This page gives calculated maximum atomic spin moment, surface energy and electron affinity for 7 films that contain fluorine. The calculations were done in the unnamed code at the r2SCAN level.

```
crystal            crystal structure    film  max. spin moment of an atom (μB)  surface energy (J/m²)  electron affinity (eV)
Cs2TlMoF6(110)                 Fm-3m  13.5 Å                             1.690                    0.2                   1.794
MoBiF6(10-10)                    R-3   4.9 Å                             1.945                    0.3                   3.406
LiCu2F5(001)                    Cmcm  14.6 Å                             0.767                    0.4                   6.908
LiCoF4(010)                   P2_1/c   4.8 Å                             2.945                    0.5                   7.079
Sr2Fe2Se2OF2(100)             I4/mmm   4.0 Å                             3.388                    0.7                   4.078
MgFeF4(100)                     Cmmm  10.0 Å                             3.437                    0.7                   4.374
MnNiF6(11-20)                    R-3   9.9 Å                             2.829                    1.2                   8.179
```

In terms of electron affinity, Cs2TlMoF6(110) sits at the low end with 1.794 eV and MnNiF6(11-20) at the high end with 8.179 eV. On the whole, the electron affinity and the surface energy go up together: a larger electron affinity tends to come with a higher surface energy. LiCu2F5(001) and Sr2Fe2Se2OF2(100) do not follow this. The electron affinity of LiCu2F5(001) is larger (6.908 eV versus 4.078 eV), but its surface energy of 0.4 J/m² is lower than the 0.7 J/m² of Sr2Fe2Se2OF2(100).